Outward shift of the neighbours and maximum gap near the Fermi level of point defects in crystals that contain bismuth

This table holds outward shift of the neighbours and maximum gap near the Fermi level for 12 point defects in crystals that contain bismuth, all calculated in the unnamed plane-wave code at the r2SCAN level.

| crystal | crystal structure | defect | mean outward shift of neighbours (Å) | max. gap near the Fermi level (eV) |
|---|---|---|---|---|
| AlInBiAs | Pm | Bi-on-In antisite (site 1 of 2), cell of 32 atoms | 0.154 | 0.274 |
| BiFeO3 | R3c | Bi vacancy, cell of 39 atoms | 0.166 | 0.518 |
| CaZnBiF | P4/nmm | Ca-on-Zn antisite, cell of 32 atoms | 0.110 | 0.573 |
| Mg2BiSb3O12 | Cmm2 | Mg vacancy (site 1 of 2), cell of 35 atoms | 0.054 | 0.694 |
| Bi2SO2 | I4/mmm | S vacancy, cell of 24 atoms | 0.017 | 1.010 |
| Bi4Sb2Te9 | – | Bi-on-Sb antisite, sheet, cell of 30 atoms | 0.053 | 1.059 |
| LaBiTeO2 | I4mm | Bi-on-La antisite, cell of 25 atoms | -0.046 | 1.143 |
| SrAgBiSe3 | P2_1/m | Bi vacancy, cell of 23 atoms | 0.026 | 1.707 |
| MoBiF6 | R-3 | Mo-on-Bi antisite, cell of 32 atoms | -0.186 | 2.042 |
| Ba2TaBiO6 | R-3 | Ta-on-Bi antisite, cell of 40 atoms | -0.185 | 2.047 |
| LaBi2ClO4 | P4/mmm | La-on-Bi antisite, cell of 32 atoms | 0.062 | 2.229 |
| GeBi2O5 | Cmc2_1 | O vacancy (1-fold site), cell of 31 atoms | -0.207 | 2.807 |

Crystals with a larger maximum gap near the Fermi level mostly have a smaller outward shift of the neighbours. An exception: the La-on-Bi antisite in LaBi2ClO4 has a larger maximum gap near the Fermi level than the S vacancy in Bi2SO2 (2.229 eV, 1.010 eV), while its outward shift of the neighbours of 0.062 Å is larger than the 0.017 Å of the S vacancy in Bi2SO2.